Calculated values of the ionisation energy and band gap for 6 films that contain lithium are collected in the table. The calculations used MS2 in GPAW. Before these calculations, the structures had been relaxed with another method, r2SCAN.

\begin{tabular}{lrrrr}
\hline
crystal & crystal structure & film & ionisation energy (eV) & band gap (eV) \\
\hline
Ba2Li2CS(11-20) & P-6m2 & 8.3 Å & 2.3 & 0.275 \\
Li4PH(001) & I4\_1/a & 6.0 Å & 3.4 & 1.890 \\
Li2O(111) & antifluorite & 13.2 Å & 4.0 & 3.157 \\
Li2Se(110) & antifluorite & 12.8 Å & 5.4 & 3.663 \\
LiGaSe2(110) & I-42d & 10.4 Å & 6.2 & 2.829 \\
LiCl(110) & rock salt & 9.0 Å & 6.9 & 5.543 \\
\hline
\end{tabular}

LiCl(110) has the largest band gap in the table, 5.543 eV, and Ba2Li2CS(11-20) the smallest, 0.275 eV. In most cases, a crystal with a larger band gap also has a higher ionisation energy. Compare Li2O(111) with LiGaSe2(110). The band gap of Li2O(111) is larger (3.157 eV against 2.829 eV), while its ionisation energy is lower (4.0 eV against 6.2 eV).